The following table gives the Fermi velocities for 18 crystals of space group R-3m. These values come from RPBE calculations carried out in VASP 6.6.1. The calculations start from structures previously relaxed with PBEsol. Mean atomic masses are obtained from the formula and are not results of the calculations.

| crystal | mean Fermi velocity (×10⁵ m/s) | mean atomic mass (u) |
|---|---|---|
| RuRe | 5.590 | 144 |
| IrMo | 6.363 | 144 |
| GaInTe2 | 9.160 | 110 |
| AlAg | 9.425 | 67 |
| ScTiC2 | 5.654 | 29 |
| AlCu | 9.578 | 45 |
| ZrTaC2 | 7.324 | 74 |
| TiWC2 | 6.068 | 64 |
| TiTaC2 | 6.760 | 63 |
| Ti2CN | 6.073 | 30 |
| CoPd | 3.562 | 83 |
| NiCu | 3.584 | 61 |
| In2TeS | 7.699 | 97 |
| Ga2TeS | 9.429 | 75 |
| CoRu | 4.237 | 80 |
| HfTaC2 | 7.529 | 96 |
| CdSnAs2 | 7.725 | 95 |
| Mo2N | 4.117 | 69 |

In this table, the Fermi velocity and the mean atomic mass vary largely independently of each other. For the 3 crystals that contain tellurium, the mean Fermi velocity is 8.763 ×10⁵ m/s. The remaining crystals average 6.239 ×10⁵ m/s.